For 14 crystals of space group C2 that contain sulfur, the lattice parameter c and volume per atom were calculated with Stillinger-Weber, using LAMMPS 22 Jul 2025. The results are collected in the table that follows. Mean atomic masses follow from the chemical formulas and are therefore not computed quantities.

```
crystal,c (Å),mean atomic mass (u),volume per atom (Å³)
Hg6TeSe3S2,8.5802,136.0,27.92
Hg6TeS5,8.4211,124.3,26.38
Cd4Hg2Te4SeS,6.2921,122.7,31.26
Zn4Hg2Te4SeS,6.0000,107.0,27.58
Zn2Cd4Te4SeS,6.1479,100.2,29.35
Zn2Cd4Te3S3,8.5566,88.3,27.40
Zn6Te4SeS,5.9402,84.5,25.96
Cd2SeS,5.9419,84.0,26.23
Cd6TeS5,8.4037,80.2,26.21
Zn4Te2SeS,9.1994,78.5,24.92
Zn6Te2Se3S,8.1923,76.4,24.22
Zn6TeSe3S2,8.0328,68.4,22.83
Zn5Te2S3,9.0279,67.8,23.35
ZnCd2S3,8.0493,64.4,23.08
```

The lattice parameter c ranges from 5.9402 Å for Zn6Te4SeS to 9.1994 Å for Zn4Te2SeS. Knowing the volume per atom of one of these crystals says little about its lattice parameter c. Averaged over the 9 crystals that contain selenium, the lattice parameter c is 7.1474 Å. For the remainder, the average is 8.4917 Å. Similar volumes per atom of 26.23 Å³ and 26.21 Å³ conceal a clear difference in lattice parameter c between Cd2SeS and Cd6TeS5: 5.9419 Å compared with 8.4037 Å.